## Computed electron affinity, ionisation energy and band gap for a set of films that contain antimony

Calculations with PBEsol+D3 in GPAW 26.7.0 give the electron affinity, ionisation energy and band gap of the 6 films that contain antimony listed below. The crystal structures had been relaxed with PBE before these calculations.

| crystal | crystal structure | film | electron affinity (eV) | ionisation energy (eV) | band gap (eV) |
|---|---|---|---|---|---|
| Ga3Sb2P(100) | I-4m2 | 8.5 Å | 4.3 | 4.6 | 0.33 |
| Al5Ga5Sb4As6(11-20) | – | 10 Å, Sb at the surface | 4.3 | 4.7 | 0.34 |
| Al3Ga3Sb3As2P(10-10) | P31m | 12.5 Å | 4.1 | 4.8 | 0.62 |
| In3Sb2As(100) | Imm2 | 4.6 Å | 3.6 | 4.8 | 1.21 |
| GaInSbAs(11-20) | R3m | 4.4 Å | 3.6 | 5.0 | 1.34 |
| Sb4Te3Se3(010) | C2/m | 4.1 Å | 3.3 | 4.8 | 1.50 |

The highest ionisation energy belongs to GaInSbAs(11-20) (5.0 eV), the lowest ionisation energy to Ga3Sb2P(100) (4.6 eV). As a rule, though not without exceptions, a larger band gap goes with a higher ionisation energy in this table. Sb4Te3Se3(010) and GaInSbAs(11-20) go against the tendency. With 1.50 eV against 1.34 eV, the band gap of Sb4Te3Se3(010) is larger, while its ionisation energy, 4.8 eV, is lower than that of GaInSbAs(11-20), 5.0 eV.